**Films that contain cobalt, calculated net spin moment per atom and density of states near the Fermi level**

The table lists net spin moment per atom and density of states near the Fermi level for 6 films that contain cobalt, calculated with r2SCAN+rVV10 in the unnamed code. Structures were relaxed beforehand with PBE.

```
crystal	crystal structure	film	net moment per atom (μB)	DOS within 0.2 eV of the Fermi level (states/eV per atom)
GaCoAgO3(100)	Pmn2_1	6.0 Å	0.5	0.140
Fe2CoNi(010)	Cm	7.5 Å	2.1	0.704
TaCo2(10-10)	P6_3/mmc	8.3 Å	1.1	1.223
Al2CoRh(110)	P4/mmm	8.3 Å	0.1	0.327
ScTaCo2(110)	P4/mmm	10.9 Å	0.3	0.587
Co3Ge2(11-20)	P-6m2	7.9 Å	0.8	0.723
```

- The largest net spin moment per atom belongs to Fe2CoNi(010) (2.1 μB), the smallest net spin moment per atom to Al2CoRh(110) (0.1 μB).
- On the whole, net spin moment per atom follows density of states near the Fermi level: the higher the density of states near the Fermi level, the larger the net spin moment per atom, with exceptions.
- Compare TaCo2(10-10) and Fe2CoNi(010). TaCo2(10-10) has a higher density of states near the Fermi level (1.223 states/eV per atom vs 0.704 states/eV per atom), but its net spin moment per atom is smaller: 1.1 μB vs 2.1 μB.